### Density of states near the Fermi level, density and Fermi velocity across crystals that contain indium

What follows are the calculated density of states near the Fermi level, density and Fermi velocity of 6 crystals that contain indium. The method was PBE+D3(BJ), and the program was VASP. The mean atomic mass comes from the formula alone, not from the calculations.

```json
[
  {"crystal": "InSb", "structure": "C2/m", "DOS within 0.2 eV of the Fermi level (states/eV per atom)": 0.52, "density (g/cm³)": 7.4, "mean atomic mass (u)": 118.29, "mean Fermi velocity (×10⁵ m/s)": 11.655},
  {"crystal": "InBAsN", "structure": "Cm", "DOS within 0.2 eV of the Fermi level (states/eV per atom)": 0.39, "density (g/cm³)": 5.2, "mean atomic mass (u)": 53.64, "mean Fermi velocity (×10⁵ m/s)": 4.885},
  {"crystal": "InAgSn", "structure": "half-Heusler", "DOS within 0.2 eV of the Fermi level (states/eV per atom)": 0.31, "density (g/cm³)": 7.3, "mean atomic mass (u)": 113.80, "mean Fermi velocity (×10⁵ m/s)": 9.680},
  {"crystal": "InAuO2", "structure": "P3m1", "DOS within 0.2 eV of the Fermi level (states/eV per atom)": 0.52, "density (g/cm³)": 8.7, "mean atomic mass (u)": 85.95, "mean Fermi velocity (×10⁵ m/s)": 1.113},
  {"crystal": "GaInO2", "structure": "P4mm", "DOS within 0.2 eV of the Fermi level (states/eV per atom)": 0.41, "density (g/cm³)": 5.8, "mean atomic mass (u)": 54.14, "mean Fermi velocity (×10⁵ m/s)": 2.822},
  {"crystal": "AlInO2", "structure": "P4/mmm", "DOS within 0.2 eV of the Fermi level (states/eV per atom)": 0.24, "density (g/cm³)": 5.1, "mean atomic mass (u)": 43.45, "mean Fermi velocity (×10⁵ m/s)": 3.267}
]
```

There is a clear tendency here. The mean atomic mass is usually higher when the density is higher. The tendency does not hold for InAuO2 and InSb. Of the two, InAuO2 has the higher density, at 8.7 g/cm³ compared with 7.4 g/cm³. But its mean atomic mass of 85.95 u is lower than the 118.29 u of InSb. Why is InSb less dense than InAuO2 despite its heavier atoms? The answer lies in volume. An atom of InSb takes up 26.375 Å³ on average. An atom of InAuO2 takes up 16.475 Å³, and that difference outweighs the mass.